This page gives calculated degree of spin polarisation near the Fermi level and net spin moment per atom for 9 crystals of space group I4mm. The calculations were done in VASP at the revTPSS level. The crystal structures had been relaxed with PBEsol before these calculations.

| crystal | degree of spin polarisation (%) | net moment per atom (μB) |
|---|---|---|
| Fe2Co2Ni | 72.0 | 1.876 |
| Fe2NiRu2 | 22.9 | 1.061 |
| LaScNiO4 | 55.7 | 0.085 |
| Fe2CoPt2 | 38.9 | 1.597 |
| SrCaVO4 | 83.9 | 0.122 |
| CoNiPd | 76.8 | 0.973 |
| FeCoNi | 72.3 | 1.694 |
| Fe2NiPt2 | 40.3 | 1.373 |
| Fe2CoNi2 | 53.0 | 1.597 |

In terms of degree of spin polarisation near the Fermi level, Fe2NiRu2 sits at the low end with 22.9 % and SrCaVO4 at the high end with 83.9 %. In this table the net spin moment per atom and the degree of spin polarisation near the Fermi level do not seem to be related in any clear way. If we split the table, the 6 crystals that contain iron average 49.9 % in degree of spin polarisation near the Fermi level, and the remaining ones 72.1 %.